# Arsenic-doped crystals: distance to the site's neighbours and change in volume per atom

Below are 17 arsenic-doped crystals. For each one the table gives the distance to the site's neighbours and change in volume per atom, as calculated with GFN1-xTB in tblite.

| crystal | crystal structure | defect | mean distance to neighbours (Å) | change in volume (%) |
|---|---|---|---|---|
| C | P6_3/mmc | As-doped, cell of 48 atoms | 1.79 | 4.771 |
| PtS | P4_2/mmc | As-doped, −0.75% biaxial strain in the (001) plane, cell of 32 atoms | 2.38 | 0.399 |
| Si2GeSn | P-4m2 | As-doped, cell of 32 atoms | 2.44 | -1.812 |
| SiGe | Imm2 | As-doped, −1% biaxial strain in the (001) plane, cell of 32 atoms | 2.46 | -1.136 |
| WSeS | C2/m | As-doped, cell of 24 atoms | 2.52 | -2.377 |
| WSe2 | P6_3/mmc | As-doped, cell of 24 atoms | 2.52 | -3.039 |
| Si3Ge5 | P-43m | As-doped, cell of 32 atoms | 2.54 | -0.142 |
| TaW2MoS8 | P-6m2 | As-doped, cell of 36 atoms | 2.54 | -1.723 |
| SiGe4Sn | P3m1 | As-doped, cell of 36 atoms | 2.55 | 0.116 |
| Ge7Sn | Pmm2 | As-doped, cell of 32 atoms | 2.55 | -0.889 |
| SiGe2Sn | P-4m2 | As-doped, cell of 32 atoms | 2.56 | -0.227 |
| SiGe7 | Amm2 | As-doped, cell of 32 atoms | 2.56 | -0.084 |
| SiGe5 | R3 | As-doped, cell of 24 atoms | 2.57 | 0.688 |
| SiGe2 | P3m1 | As-doped, +4.5% biaxial strain in the (0001) plane, cell of 24 atoms | 2.57 | -0.951 |
| SiGe3Sn2 | P3m1 | As-doped, cell of 24 atoms | 2.60 | -0.240 |
| GeSn | Imm2 | As-doped, cell of 30 atoms | 2.61 | -0.024 |
| MoSe2 | R3m | As-doped, −0.75% biaxial strain in the (0001) plane, cell of 36 atoms | 2.67 | -1.349 |

There is no obvious link between distance to the site's neighbours and change in volume per atom among these crystals. At the top end of the distance to the site's neighbours range sits As-doped MoSe2 with 2.67 Å, and at the bottom end sits As-doped C with 1.79 Å. Despite nearly matching distance to the site's neighbours (2.52 Å for As-doped WSe2, 2.55 Å for As-doped SiGe4Sn), the two differ clearly in change in volume per atom, with -3.039 % and 0.116 %.